### Lattice parameter b and volume per atom for a set of crystals of space group Pmn2_1

For 11 crystals of space group Pmn2_1, the lattice parameter b and volume per atom were calculated with AM05, using VASP. The values are given in the table below.

| crystal | b (Å) | volume per atom (Å³) |
|---|---|---|
| TiNiSi2 | 5.4005 | 12.615 |
| TaNiSi2 | 5.2737 | 12.949 |
| NiPtSi2 | 5.3272 | 13.337 |
| HfNiSi2 | 5.5865 | 13.706 |
| TiCoGe2 | 5.7040 | 13.899 |
| ZrNiSi2 | 5.6208 | 13.978 |
| TiNiGe2 | 5.7202 | 14.248 |
| TiPdGe2 | 5.8706 | 15.575 |
| TiIrGe2 | 5.5746 | 15.811 |
| GaInSe2 | 4.7052 | 24.603 |
| AlInSe2 | 4.7171 | 24.786 |

TiPdGe2 is found to have the largest lattice parameter b in the table (5.8706 Å), while GaInSe2 has the smallest (4.7052 Å). No clear relation between the lattice parameter b and the volume per atom is seen in this table.